**Crystals that contain tellurium: volume per atom and density**

Here are volume per atom and density for 11 crystals that contain tellurium. The calculations used PBEsol and were carried out in the unnamed plane-wave code.

| crystal | volume per atom (Å³) | density (g/cm³) |
|---|---|---|
| ZnTeH4N2 (P2_1) | 12.8 | 3.642 |
| CsTeO4 (I4_1/amd) | 21.7 | 4.144 |
| VTe2 (CdI2 type) | 23.7 | 7.153 |
| LiInTe2 (Fd-3m) | 26.2 | 5.980 |
| In2Cu2Te3S (C2) | 27.1 | 5.910 |
| In2TeS (P4/mbm) | 27.5 | 5.869 |
| Ge2BiSb3Te2Se6 (Cm) | 28.1 | 6.121 |
| GaInTe2 (I222) | 28.5 | 6.399 |
| Pb8Te4Se3S (C2/m) | 30.4 | 8.310 |
| Cd3HgTe3S (Pmm2) | 31.7 | 6.239 |
| ZnHg2Te3 (Cc) | 32.1 | 7.323 |

The volume per atom ranges from 12.8 Å³ for ZnTeH4N2 to 32.1 Å³ for ZnHg2Te3. Crystals with a higher density mostly have a larger volume per atom as well. Compare VTe2 with In2TeS. The density of VTe2, 7.153 g/cm³, is higher than the 5.869 g/cm³ of In2TeS. The volume per atom of VTe2, 23.7 Å³, is smaller than the 27.5 Å³ of In2TeS. This goes against the tendency. Density is the mean atomic mass divided by the volume per atom. With mass in u and volume in Å³, multiplying by 1.6605 gives g/cm³.